**A table of outward shift of the neighbours, gap between filled and empty levels and maximum shift of a host atom for point defects in crystals that contain selenium**

Below are the outward shift of the neighbours, gap between filled and empty levels and maximum shift of a host atom of 10 point defects in crystals that contain selenium. Each value comes from a GFN1-xTB calculation carried out in tblite.

```
crystal     crystal structure                                                     defect  mean outward shift of neighbours (Å)  gap between filled and empty levels (eV)  max. shift of a host atom (Å)
WMoSe2S2                   Pm        Mo vacancy (next to 2 S and 4 Se), cell of 23 atoms                                   0.0                                      0.00                          0.554
TiSe2                       –                        Ti vacancy, sheet, cell of 35 atoms                                  −0.3                                      0.00                          0.510
WSeS                    P-3m1                  W vacancy (next to 6 S), cell of 35 atoms                                   0.0                                      0.00                          0.296
Pt4SeS7                     –          Pt vacancy (next to 6 S), sheet, cell of 35 atoms                                   0.3                                      0.05                          0.273
WMo3Se8                  Pmm2                 Se vacancy (site 4 of 4), cell of 23 atoms                                  −0.1                                      0.29                          0.203
W2Mo2Se5S3               P3m1                  S vacancy (site 3 of 3), cell of 35 atoms                                  −0.2                                      0.05                          0.189
WMoSeS3                  P3m1                  S vacancy (site 3 of 6), cell of 35 atoms                                  −0.1                                      0.65                          0.124
WMoSe4                  P-6m2                 Se vacancy (next to 3 W), cell of 23 atoms                                  −0.1                                      0.18                          0.109
W2Se3S                   P3m1                 Se vacancy (site 1 of 3), cell of 23 atoms                                  −0.1                                      0.28                          0.101
W2Mo2Se3S5                 Pm  S-on-Mo antisite (next to 5 S and 1 Se), cell of 24 atoms                                   0.0                                      0.24                          0.087
```

On the whole, the maximum shift of a host atom is smaller where the gap between filled and empty levels is larger, although the rule is not strict. The Se vacancy in WMo3Se8 and the Se vacancy in WMoSe4 provide a counterexample. The gap between filled and empty levels of the Se vacancy in WMo3Se8 is larger (0.29 eV against 0.18 eV), but the maximum shift of a host atom of the Se vacancy in WMo3Se8 is larger (0.203 Å against 0.109 Å).